The band gap and effective electron mass of crystals that contain nitrogen

This table covers 9 crystals that contain nitrogen. Their band gap and effective electron mass were obtained from calculations with PBEsol in VASP.

| crystal | band gap (eV) | electron mass (mₑ) |
|---|---|---|
| Si3N2O3 (Cmc2_1) | 3.0 | 0.6 |
| Ge2N2O (Imm2) | 2.7 | 0.3 |
| Y2C3N6 (C2/m) | 2.4 | 0.8 |
| Si3GeSn2N8 (Cc) | 2.0 | 0.4 |
| BaHfN2 (R3m) | 1.7 | 0.4 |
| Li2GeN2 (I4/mmm) | 1.1 | 0.4 |
| YInN2 (Pm) | 1.0 | 0.1 |
| LuMgNO (P4/mmm) | 0.7 | 0.2 |
| YScGaN3 (Cmmm) | 0.4 | 0.2 |

The effective electron mass and the band gap tend to rise together in this table. Take Si3GeSn2N8 and Ge2N2O. The effective electron mass of Si3GeSn2N8 is larger, 0.4 mₑ against 0.3 mₑ, but its band gap, 2.0 eV, is smaller than that of Ge2N2O, 2.7 eV. Among the crystals listed, Si3N2O3 has the largest band gap, at 3.0 eV, and YScGaN3 the smallest band gap, at 0.4 eV.

The band gaps from PBEsol are, as a rule, lower than measured band gaps.